We look at 16 crystals of space group P3m1 in this table. The volume per atom, transverse speed of sound, minimum optical phonon frequency and elastic constant C11 were calculated with PET-MAD-S 1.6, using UPET 0.3.1.

| crystal | volume per atom (Å³) | transverse speed of sound (km/s) | min. optical phonon at Γ (cm⁻¹) | C11 (GPa) |
|---|---|---|---|---|
| CdHg2Te2Se | 33.472 | 1.22 | 15 | 61 |
| Al3In3Sb4As2 | 29.953 | 2.24 | 27 | 88 |
| Zn2TeS | 23.960 | 2.36 | 57 | 96 |
| In2CS | 20.907 | 2.41 | 72 | 142 |
| AlWC2 | 12.538 | 2.41 | 221 | 275 |
| Zn8Se3S5 | 20.748 | 2.64 | 29 | 115 |
| YGaN2 | 14.864 | 2.77 | 124 | 187 |
| GaInP2 | 22.949 | 2.93 | 66 | 123 |
| AlGa2As2N | 18.411 | 2.94 | 59 | 139 |
| MgSnN2 | 14.088 | 3.57 | 141 | 227 |
| SiSnC | 17.299 | 3.58 | 78 | 205 |
| NbGaN2 | 12.287 | 3.60 | 129 | 330 |
| ScAl2InN4 | 12.652 | 4.14 | 89 | 278 |
| HfNb2Mo3N6 | 10.602 | 4.39 | 85 | 457 |
| YScAlN3 | 11.364 | 4.95 | 151 | 356 |
| Al3PN2 | 13.171 | 5.07 | 133 | 238 |

The transverse speed of sound spans a range from 1.22 km/s for CdHg2Te2Se to 5.07 km/s for Al3PN2. Crystals with a higher elastic constant C11 tend to have a higher transverse speed of sound as well.

AlWC2 and AlGa2As2N break the pattern. AlWC2 has the higher elastic constant C11, at 275 GPa against 139 GPa. Its transverse speed of sound, 2.41 km/s, is lower than the 2.94 km/s of AlGa2As2N. AlWC2 and ScAl2InN4 have nearly the same elastic constant C11, 275 GPa and 278 GPa. Their transverse speed of sound differs clearly: 2.41 km/s against 4.14 km/s. Among the crystals that contain nitrogen, 8 in all, the mean transverse speed of sound is 3.93 km/s. Among the others it is 2.47 km/s.